Calculated formation energy, mean nearest-neighbour distance and density of crystals of space group I-4

Listed here are 6 crystals of space group I-4 with their formation energy, mean nearest-neighbour distance and density. The values come from calculations with PET-MAD-S 1.6, run in UPET. Being fixed by the formula, the mean atomic mass is listed for reference and was not calculated.

```
crystal	formation energy (eV/atom)	mean nearest-neighbour distance (Å)	mean atomic mass (u)	density (g/cm³)
AlGa4Sb5	-0.240	2.661	91.47	5.230
AlGa4Bi5	-0.023	2.753	135.08	6.968
AlGa4P5	-0.563	2.361	46.07	3.770
ZnCu2GeTe4	-0.243	2.582	96.94	5.905
AlGa4As5	-0.477	2.455	68.05	4.950
AlGa4N5	-0.867	1.918	37.59	5.583
```

AlGa4Bi5 shows the highest formation energy in the table (-0.023 eV/atom), while AlGa4N5 shows the lowest (-0.867 eV/atom). Ranking the table by mean nearest-neighbour distance reproduces its ranking by formation energy exactly.